The values in the table were obtained from PBEsol calculations in VASP and cover the maximum atomic spin moment and density of states near the Fermi level of 10 silicon-doped crystals.

```
crystal	crystal structure	defect	max. spin moment of an atom (μB)	DOS within 0.4 eV of the Fermi level (states/eV per atom)
SrRuP2O8	C2/m	Si-doped, cell of 36 atoms	1.6	0.231
GaFeCo2	Heusler	Si-doped, cell of 32 atoms	2.8	0.572
TaAlCo2	Heusler	Si-doped, cell of 32 atoms	1.0	0.609
GaCo	CsCl type	Si-doped, cell of 32 atoms	0.2	0.611
MnGaCo2	Heusler	Si-doped, cell of 32 atoms	2.8	0.629
MnRhSb	half-Heusler	Si-doped, cell of 24 atoms	3.6	0.634
Mn6Ni16Ge7	Fm-3m	Si-doped, cell of 29 atoms	3.5	0.640
CsFe2As2	I4/mmm	Si-doped, cell of 25 atoms	1.3	0.810
Mn2Ge	P6_3/mmc	Si-doped, cell of 36 atoms	2.2	0.964
Co	fcc	Si-doped, cell of 27 atoms	1.6	1.151
```

The maximum atomic spin moment ranged from 0.2 μB for Si-doped GaCo to 3.6 μB for Si-doped MnRhSb, so these two crystals had the smallest and the largest maximum atomic spin moment in the set. Within this set, knowing the maximum atomic spin moment of a crystal said little about its density of states near the Fermi level. We compared the 4 crystals that contain manganese with the rest: their mean maximum atomic spin moment was 3.0 μB, compared with 1.4 μB for the others.